The table lists the maximum atomic spin moment and maximum gap near the Fermi level of 10 point defects in crystals that contain barium, which we calculate with HSE06 in VASP. The crystal structures stem from an earlier relaxation with PBE.

```
crystal,crystal structure,defect,max. spin moment of an atom (μB),max. gap near the Fermi level (eV)
Ba2TeO,C2/m,"O vacancy, +0.75% biaxial strain in the (11-20) plane, cell of 35 atoms",0.0,1.14
Ba4In2Te2S5,P4/mbm,"In vacancy, cell of 25 atoms",0.4,1.26
Ba2ZrTiO6,Fm-3m,16.7% N,0.6,1.49
BaTe,rock salt,"C interstitial, cell of 33 atoms",0.7,1.85
BaTiO3,P4mm,"Ba vacancy, cell of 29 atoms",0.4,2.35
Ba2SrTi3O9,Pmm2,"Ba vacancy, cell of 29 atoms",0.4,2.37
BaO2,I4/mmm,25% Cl,0.7,2.98
Ba3SrS4,Pm-3m,"Sr vacancy, cell of 31 atoms",0.1,3.03
BaZrO3,cubic perovskite,"O vacancy, cell of 39 atoms",0.0,3.37
BaBe3O4,P-62c,"Cl-doped, cell of 64 atoms",0.1,4.19
```

We find no clear connection between the maximum atomic spin moment and the maximum gap near the Fermi level here.